For 10 titanium vacancies in crystals that contain nitrogen, the defect formation energy, outward shift of the neighbours, density of states near the Fermi level and maximum shift of a host atom given below were computed with VASP at the r2SCAN level.

```
crystal   crystal structure                                              defect  defect formation energy (eV)  mean outward shift of neighbours (Å)  DOS within 0.4 eV of the Fermi level (states/eV per atom)  max. shift of a host atom (Å)
Zr3TiN4               Pm-3m                        Ti vacancy, cell of 31 atoms                         1.879                                 0.149                                                        0.4                          0.149
Ti4MoN5                C2/m          Ti vacancy (site 2 of 2), cell of 29 atoms                         2.620                                 0.063                                                        0.3                          0.114
ZrTiN2                 Amm2          Ti vacancy (site 1 of 3), cell of 23 atoms                         2.433                                 0.112                                                        0.3                          0.138
Zr2TiN3                P2/m                        Ti vacancy, cell of 23 atoms                         2.452                                 0.147                                                        0.3                          0.158
Ti3CN2               I4/mmm  Ti vacancy (next to 4 C and 2 N), cell of 29 atoms                         5.916                                 0.053                                                        0.3                          0.100
ZrTi2CN2               I4mm  Ti vacancy (next to 4 C and 2 N), cell of 29 atoms                         5.566                                 0.092                                                        0.3                          0.169
Ti4C3N                Pm-3m          Ti vacancy (next to 6 C), cell of 31 atoms                         8.286                                 0.049                                                        0.3                          0.049
ZrTiCN               P4/mmm                        Ti vacancy, cell of 31 atoms                         4.158                                 0.189                                                        0.2                          0.210
ZrTi3C3N                R3m          Ti vacancy (site 3 of 3), cell of 31 atoms                         7.096                                 0.094                                                        0.2                          0.113
HfTiCN                  R3m                        Ti vacancy, cell of 27 atoms                         5.406                                 0.118                                                        0.2                          0.135
```

A higher defect formation energy is, for the most part, accompanied by a smaller outward shift of the neighbours. A counterexample is given by the Ti vacancy in ZrTiCN and the Ti vacancy in ZrTiN2. With a defect formation energy of 4.158 eV, the Ti vacancy in ZrTiCN exceeds the Ti vacancy in ZrTiN2 (2.433 eV) in this respect, but its outward shift of the neighbours, 0.189 Å, is larger than the 0.112 Å found for the Ti vacancy in ZrTiN2. Of all entries, the Ti vacancy in Ti4C3N shows the highest defect formation energy, 8.286 eV, whereas the defect formation energy of the Ti vacancy in Zr3TiN4, 1.879 eV, is the lowest.